**Calculated maximum gap near the Fermi level and maximum atomic spin moment of point defects in crystals that contain silicon**

Calculations with PBE0@PBE in GPAW provided the maximum gap near the Fermi level and maximum atomic spin moment of 14 point defects in crystals that contain silicon, which are listed in the table below. Structural relaxation preceded these calculations and was performed with PBEsol.

\begin{tabular}{lrrrr}
\hline
crystal & crystal structure & defect & max. gap near the Fermi level (eV) & max. spin moment of an atom (μB) \\
\hline
Si3GeO8 & C2 & Si vacancy (site 2 of 2), cell of 47 atoms & 3.244 & 0.543 \\
Tl2SiF6 & Fm-3m & Zn-doped, cell of 36 atoms & 3.026 & 0.442 \\
SnSiO4 & Cmmm & N-doped, cell of 24 atoms & 3.961 & 0.308 \\
SiO2 & P1 & 12.5\% N & 3.973 & 0.278 \\
Hf2SiGeO8 & I-4m2 & 12.5\% N & 2.983 & 0.277 \\
Si2GeO6 & C2 & H interstitial, cell of 37 atoms & 3.338 & 0.239 \\
Si2GeN4 & Pm & C-doped, cell of 28 atoms & 2.755 & 0.237 \\
Si3N4 & P6\_3/m & 6.25\% C & 2.464 & 0.227 \\
Si5GeN8 & Pm & C-doped, cell of 28 atoms & 3.067 & 0.224 \\
Mg2HfSiO6 & R3 & Sb-doped, cell of 40 atoms & 3.006 & 0.222 \\
Hf3Si3N8 & R3 & N vacancy (next to 1 Si), cell of 27 atoms & 1.919 & 0.195 \\
SiGe2SnO8 & C2 & Sb-doped, cell of 24 atoms & 2.345 & 0.183 \\
MgSiN2 & I-42d & Mg vacancy, cell of 31 atoms & 2.441 & 0.164 \\
SrSi6N8 & Imm2 & O-doped, cell of 30 atoms & 2.881 & 0.122 \\
\hline
\end{tabular}

The maximum atomic spin moment and the maximum gap near the Fermi level tend to rise together: where the maximum atomic spin moment is larger, the maximum gap near the Fermi level is mostly larger too. The Si vacancy in Si3GeO8 and SiO2 with 12.5% N run against this tendency. The Si vacancy in Si3GeO8 has the larger maximum atomic spin moment of the two (0.543 μB and 0.278 μB), while its maximum gap near the Fermi level is smaller (3.244 eV and 3.973 eV). The maximum gap near the Fermi level of SiO2 with 12.5% N is 3.973 eV and that of Hf2SiGeO8 with 12.5% N is 2.983 eV, a clear difference, even though their maximum atomic spin moment is nearly equal at 0.278 μB and 0.277 μB. The 6 crystals that contain nitrogen have a mean maximum atomic spin moment of 0.195 μB, while the others average 0.311 μB. Among these crystals, the Si vacancy in Si3GeO8 has the largest maximum atomic spin moment, at 0.543 μB, and O-doped SrSi6N8 the smallest, at 0.122 μB.